# Calculated maximum atomic spin moment, Fermi velocity and density of states near the Fermi level of crystals of two elements

Calculations with LDA in FLEUR MaX-R8.1 gave the maximum atomic spin moment, Fermi velocity and density of states near the Fermi level shown here for 16 crystals of two elements. The crystal structures were relaxed beforehand with PBE.

| crystal | structure | max. spin moment of an atom (μB) | mean Fermi velocity (×10⁵ m/s) | DOS within 0.2 eV of the Fermi level (states/eV per atom) |
|---|---|---|---|---|
| NiPd3 | Cu3Au type | 0.779 | 2.49 | 1.920 |
| Ni3Pt | Fm-3m | 0.000 | 2.19 | 1.913 |
| NiPt3 | Cu3Au type | 0.645 | 2.76 | 1.724 |
| Co2Rh | Immm | 1.661 | 2.55 | 1.720 |
| VRu | CsCl type | 0.000 | 2.90 | 1.633 |
| Ni3Au | Fm-3m | 0.514 | 1.96 | 1.611 |
| FeSe | NiAs type | 2.682 | 1.16 | 1.566 |
| FeSi | rock salt | 1.092 | 2.29 | 1.526 |
| VFe | CsCl type | 0.802 | 2.51 | 1.507 |
| TiAg | CsCl type | 0.519 | 2.26 | 1.504 |
| Co2Pd | P-3m1 | 1.775 | 3.58 | 0.924 |
| MnRh | CsCl type | 3.354 | 3.87 | 0.838 |
| MnAs | NiAs type | 2.584 | 3.01 | 0.817 |
| VAg3 | Cu3Au type | 2.623 | 3.25 | 0.772 |
| MnAu | CsCl type | 3.826 | 5.44 | 0.715 |
| MnAl | P4/mmm | 2.155 | 4.40 | 0.599 |

The table shows a tendency for the density of states near the Fermi level to be lower in crystals whose maximum atomic spin moment is larger. Against the trend, Co2Rh, although its maximum atomic spin moment (1.661 μB) is larger than that of TiAg (0.519 μB), has a density of states near the Fermi level of 1.720 states/eV per atom, which is higher than the 1.504 states/eV per atom of TiAg. Averaged over the 4 crystals that contain manganese, the maximum atomic spin moment is 2.980 μB. Over the others it is 1.091 μB.